Crystals that contain platinum, with computed Fermi velocity, volume per atom, density and maximum atomic spin moment

The following values of Fermi velocity, volume per atom, density and maximum atomic spin moment were computed for 7 crystals that contain platinum. All calculations were performed with rev-vdW-DF2 in VASP.

| crystal | structure | mean Fermi velocity (×10⁵ m/s) | volume per atom (Å³) | density (g/cm³) | max. spin moment of an atom (μB) |
|---|---|---|---|---|---|
| CrPtTeS | R3m | 3.72 | 22.0 | 7.667 | 2.6 |
| MnPtTeS | R3m | 3.98 | 21.5 | 7.898 | 3.1 |
| MnPt3 | Cu3Au type | 3.92 | 14.9 | 17.877 | 3.7 |
| FePt3 | Cu3Au type | 3.04 | 14.7 | 18.124 | 3.2 |
| NiPt3 | Cu3Au type | 3.03 | 14.3 | 18.650 | 0.6 |
| FePt | CsCl type | 3.05 | 14.0 | 14.908 | 3.0 |
| Ni2Pt | I4/mmm | 2.84 | 12.4 | 13.966 | 0.7 |

A tendency can be seen in the table: where the Fermi velocity is higher, the volume per atom is usually larger too. An exception to this is found in MnPtTeS and CrPtTeS. The Fermi velocity of MnPtTeS is higher (3.98 ×10⁵ m/s against 3.72 ×10⁵ m/s), yet its volume per atom is smaller, at 21.5 Å³ compared with 22.0 Å³. At one end of the range lies MnPtTeS, whose Fermi velocity of 3.98 ×10⁵ m/s is the highest in the table. At the other end lies Ni2Pt, with 2.84 ×10⁵ m/s.